Crystals of space group P6/mmm that contain germanium: elastic constant C12, shear modulus and elastic constant C44

Listed below are the elastic constant C12, shear modulus and elastic constant C44 of 11 crystals of space group P6/mmm that contain germanium. All values were obtained from calculations with MACE-MPA-0 in MACE.

```
crystal,C12 (GPa),shear modulus (GPa),C44 (GPa)
BaGe5,53.91,21,28.07
GaRu3Ge2,124.53,49,56.19
ScRe6Ge6,191.00,53,31.96
NbIr6Ge6,186.77,54,24.09
CdRe3Ge2,125.71,56,39.98
NbRh6Ge6,134.49,66,51.29
MnIrGe2,100.56,68,52.27
NbCo6Ge6,129.66,77,60.83
MnCoGe2,101.07,77,71.74
YMn6Si2Ge2Sn2,62.81,78,77.16
TaCo6Ge6,147.06,81,63.74
```

A higher shear modulus tends to go with a higher elastic constant C44 in this table. An exception is found in CdRe3Ge2 and GaRu3Ge2: CdRe3Ge2 has the higher shear modulus of the two (56 GPa against 49 GPa), yet its elastic constant C44 is lower than that of GaRu3Ge2 (39.98 GPa against 56.19 GPa).